### Data on mean nearest-neighbour distance, work function, surface energy and density of states near the Fermi level for films with (001) faces

Covered here: 11 films with (001) faces, each with its mean nearest-neighbour distance, work function, surface energy and density of states near the Fermi level as calculated by LDA in GPAW.

```
crystal,crystal structure,film,mean nearest-neighbour distance (Å),work function (eV),surface energy (J/m²),DOS within 0.2 eV of the Fermi level (states/eV per atom)
Co2C(001),Pnnm,7.1 Å,1.8318,5.5,3.45,1.454
FeNi4(001),Immm,6.1 Å,2.3505,5.0,2.98,1.758
PtGe(001),Pnma,9.1 Å,2.4663,4.9,1.49,0.445
ScZr2C3(001),I4/mmm,6.9 Å,2.2467,4.7,1.96,0.471
RhSn(001),P2_13,10.2 Å,2.6210,4.7,1.28,0.527
WSiGe(001),Cmcm,6.9 Å,2.5208,4.6,2.25,0.661
NbSi2(001),I4/mmm,4.1 Å,2.4698,4.5,2.16,0.776
Al(001),fcc,22.1 Å,2.8095,4.4,1.16,0.387
MnSe(001),rock salt,10.2 Å,2.4882,4.3,0.47,0.833
Ti2Ag(001),I4/mmm,17.8 Å,2.7840,4.3,3.04,1.289
Nb(001),bcc,4.9 Å,2.6911,3.9,2.58,0.904
```

Work function and mean nearest-neighbour distance tend to move in opposite directions here: where the work function is larger, the mean nearest-neighbour distance is usually smaller. RhSn(001) and NbSi2(001) run against this tendency: RhSn(001) has the larger work function of the two (4.7 eV against 4.5 eV), yet its mean nearest-neighbour distance is larger (2.6210 Å against 2.4698 Å). Among all entries, Al(001) shows the largest mean nearest-neighbour distance (2.8095 Å) and Co2C(001) the smallest (1.8318 Å).